**Crystals of space group Pm-3m: calculated formation energy and density**

This memo covers 10 crystals of space group Pm-3m. Their formation energy and density come from PBEsol calculations run in VASP 6.6.1 and are given in the table that follows.

| crystal | formation energy (eV/atom) | density (g/cm³) |
|---|---|---|
| NbW3C4 | -0.0210 | 13.8 |
| LiPd2Bi | -0.3403 | 10.7 |
| ZrNb3N4 | -1.3949 | 8.2 |
| AlFe3H | -0.2113 | 6.8 |
| LuB6 | -0.2774 | 6.0 |
| CaCd3F8 | -2.6204 | 5.6 |
| Y3TlP4 | -1.0932 | 5.5 |
| Co3RuSi8 | -0.5056 | 5.3 |
| Ca4Te3S | -1.7134 | 4.1 |
| Na4BrF3 | -2.2549 | 2.8 |

The table shows a positive tendency between density and formation energy. A higher density mostly comes with a higher formation energy. LiPd2Bi and AlFe3H go against this tendency. The density of LiPd2Bi (10.7 g/cm³) is higher than that of AlFe3H (6.8 g/cm³), yet its formation energy (-0.3403 eV/atom) is lower than the formation energy of AlFe3H (-0.2113 eV/atom). With almost equal density, 5.6 g/cm³ for CaCd3F8 and 5.5 g/cm³ for Y3TlP4, the two crystals still differ clearly in formation energy, at -2.6204 eV/atom and -1.0932 eV/atom.